We calculated the maximum shift of a host atom and maximum gap near the Fermi level for 12 point defects in crystals that contain antimony and collected the results in the table below. The method was r2SCAN, and the program was VASP.

| crystal | crystal structure | defect | max. shift of a host atom (Å) | max. gap near the Fermi level (eV) |
|---|---|---|---|---|
| In4SbP3 | P-43m | H interstitial, cell of 33 atoms | 0.6 | 0.4 |
| Al4SbAs2P | I-4 | As vacancy (site 1 of 2), cell of 31 atoms | 0.8 | 0.4 |
| Ga6Sb3As2P | Pm | P interstitial, cell of 25 atoms | 1.1 | 0.4 |
| Mg2BiSb3O12 | Cmm2 | O vacancy (site 2 of 6), cell of 35 atoms | 0.2 | 0.5 |
| InAlSb2 | P3m1 | Al-on-Sb antisite (next to 1 Al and 3 In), cell of 36 atoms | 0.2 | 0.6 |
| Hf2InPt2Sb | I-42d | In vacancy, cell of 23 atoms | 0.1 | 0.6 |
| Al3Ga3SbAs5 | Cm | H interstitial, cell of 25 atoms | 0.4 | 0.6 |
| AlGa4Sb5 | Imm2 | Al-on-Ga antisite (site 1 of 2), cell of 30 atoms | 0.0 | 0.7 |
| Sb2S3 | – | Sb-on-S antisite (2-fold site), sheet, cell of 30 atoms | 0.2 | 0.8 |
| BiSbSe3 | – | Se vacancy (next to 3 Bi and 3 Sb), sheet, cell of 34 atoms | 0.5 | 0.9 |
| Mg6SbAs3 | Cm | O interstitial, cell of 31 atoms | 1.9 | 1.0 |
| Al2InSb3 | Imm2 | In vacancy, cell of 29 atoms | 0.5 | 1.0 |

We also compared the maximum gap near the Fermi level with the maximum shift of a host atom, but in this table the two showed no clear relation. We split the table into two groups. The 4 crystals that contain arsenic had a mean maximum shift of a host atom of 1.1 Å, and the rest had a mean of 0.3 Å. The maximum shift of a host atom was largest for the O interstitial in Mg6SbAs3 at 1.9 Å and smallest for the Al-on-Ga antisite in AlGa4Sb5 at 0.0 Å.